Table of surface energy and density of states near the Fermi level for films with (311) faces

This table lists the surface energy and density of states near the Fermi level of 6 films with (311) faces. All values were calculated with PBEsol in GPAW 26.7.0.

| crystal | crystal structure | film | surface energy (J/m²) | DOS within 0.2 eV of the Fermi level (states/eV per atom) |
|---|---|---|---|---|
| Al(311) | fcc | 8.5 Å | 1.2 | 0.45 |
| Ta(311) | bcc | 5.4 Å | 3.1 | 1.45 |
| Rh(311) | fcc | 17.1 Å | 2.8 | 1.46 |
| Pt(311) | fcc | 5.9 Å | 2.2 | 1.19 |
| Nb(311) | bcc | 5.5 Å | 2.8 | 1.46 |
| CoCu2(311) | fluorite | 4.9 Å | 0.4 | 0.95 |

Ta(311) has the highest surface energy in the table, at 3.1 J/m². CoCu2(311) has the lowest surface energy, at 0.4 J/m². In most cases a higher surface energy goes with a higher density of states near the Fermi level. Compare Ta(311) with Rh(311). The surface energy is 3.1 J/m² for Ta(311) and 2.8 J/m² for Rh(311). By the tendency, you would expect the opposite of what we find: the density of states near the Fermi level of Ta(311) is lower, 1.45 states/eV per atom against 1.46 states/eV per atom.